This table holds calculated mean nearest-neighbour distance, energy above the bulk, layer spacing and band gap for 6 sheets that contain hafnium. The method was LDA, run in GPAW.

| crystal | form | mean nearest-neighbour distance (Å) | energy above the bulk (J/m²) | layer spacing (Å) | band gap (eV) |
|---|---|---|---|---|---|
| HfTe2 | 3 layers | 2.83 | 0.32 | 6.525 | 0.00 |
| HfTeSe | 3 layers | 2.70 | 0.25 | 6.314 | 0.00 |
| HfSe2 | 4 layers | 2.63 | 0.26 | 5.990 | 0.15 |
| HfSeS | 4 layers | 2.55 | 0.22 | 5.809 | 0.37 |
| HfS2 | 3 layers | 2.51 | 0.20 | 5.681 | 0.85 |
| HfO2 | 2 layers | 2.08 | 0.11 | 4.572 | 4.70 |

In energy above the bulk, HfTe2 leads the table with 0.32 J/m². HfO2 comes last with 0.11 J/m². Crystals with a larger mean nearest-neighbour distance mostly have a higher energy above the bulk as well. HfTeSe and HfSe2 break the tendency. With 2.70 Å, the mean nearest-neighbour distance of HfTeSe is larger than the 2.63 Å of HfSe2. Its energy above the bulk, 0.25 J/m², is lower than the 0.26 J/m² of HfSe2.